## Data set: net spin moment per atom and formation energy of crystals that contain manganese

We calculate the net spin moment per atom and formation energy of 15 crystals that contain manganese with PBE, running VASP, and collect the results in this table.

\begin{tabular}{lrrr}
\hline
crystal & structure & net moment per atom (μB) & formation energy (eV/atom) \\
\hline
Mn10Ag3Pd & P6\_3/mmc & 2.8 & 0.503 \\
MnFe4Ni3Pt2 & P4mm & 1.7 & -0.094 \\
Mn2CuO3 & I4/mmm & 1.5 & -1.081 \\
CaEuMn4P4 & P2/m & 1.5 & -0.749 \\
Mn5Ge2Sn & Pbam & 1.4 & 0.071 \\
Mn6Ga5Si2 & P-62m & 1.1 & 0.093 \\
MgMnNi2Cu2 & Cmc2\_1 & 0.7 & -0.052 \\
Ta3V3Mn4Ge6 & P-62m & 0.6 & -0.214 \\
YMn8Zn3 & I4\_1/amd & 0.4 & 0.144 \\
Ca3Mn4Pb4 & I-42m & 0.0 & -0.013 \\
Sr2MnSi3 & Pnnm & 0.0 & -0.261 \\
Mn3Co4Ge6 & Cmm2 & 0.0 & -0.142 \\
Mn2Tl5Ge5 & Cmcm & 0.0 & 0.142 \\
Nb8Mn2Cu5 & P4\_2/mnm & 0.0 & 0.124 \\
Ba2MnIr4Ge4 & Cmcm & 0.0 & -0.488 \\
\hline
\end{tabular}

Across these crystals, the formation energy and the net spin moment per atom do not relate in any obvious pattern.